Computed effective electron mass and band gap across crystals of space group Pmn2_1

Listed are 7 crystals of space group Pmn2_1 together with their effective electron mass and band gap. The numbers come from calculations with PBE, run in GPAW 26.7.0. Structures were relaxed with PBEsol first, and the properties were then calculated on those fixed structures with a different method. Unlike the other columns, the mean atomic mass comes from the formula alone and needs no calculation.

| crystal | electron mass (mₑ) | mean atomic mass (u) | band gap (eV) |
|---|---|---|---|
| CdHgS2 | 0.055 | 94.3 | 0.373 |
| TiSiO4 | 1.174 | 23.3 | 1.705 |
| GaHO2 | 0.290 | 25.7 | 3.461 |
| FeAsCl | 0.870 | 55.4 | 0.404 |
| LiCuBr2 | 0.288 | 57.6 | 1.512 |
| ZnHgS2 | 0.097 | 82.5 | 0.621 |
| InCd2AgS4 | 0.110 | 72.0 | 0.797 |

By and large, the mean atomic mass and the band gap move in opposite directions here: where the mean atomic mass is higher, the band gap is usually smaller. InCd2AgS4 runs against this trend. Its mean atomic mass is higher than that of FeAsCl (72.0 u against 55.4 u), yet its band gap is larger (0.797 eV against 0.404 eV).